### Crystals of space group P4/nmm: Poisson's ratio, volume per atom and minimum optical phonon frequency

For 7 crystals of space group P4/nmm, the Poisson's ratio, volume per atom and minimum optical phonon frequency were calculated with EAM using LAMMPS, and the results are collected below.

| crystal | Poisson's ratio | volume per atom (Å³) | min. optical phonon at Γ (cm⁻¹) |
|---|---|---|---|
| TiCuW | 0.288 | 15.355 | 99.79 |
| CoCu | 0.316 | 11.515 | 128.39 |
| TiTaCu | 0.333 | 16.159 | 87.90 |
| CoAg | 0.347 | 14.225 | 94.33 |
| NiPd | 0.354 | 13.027 | 105.21 |
| CoNiPt | 0.366 | 12.022 | 64.02 |
| Cu2Ag3 | 0.381 | 15.292 | 41.13 |

In general, where the Poisson's ratio is higher, the minimum optical phonon frequency is lower, with some exceptions. It does not hold for NiPd and TiTaCu. Here the crystal with the higher Poisson's ratio, NiPd (0.354 against 0.333), is also the one whose minimum optical phonon frequency is higher (105.21 cm⁻¹ against 87.90 cm⁻¹).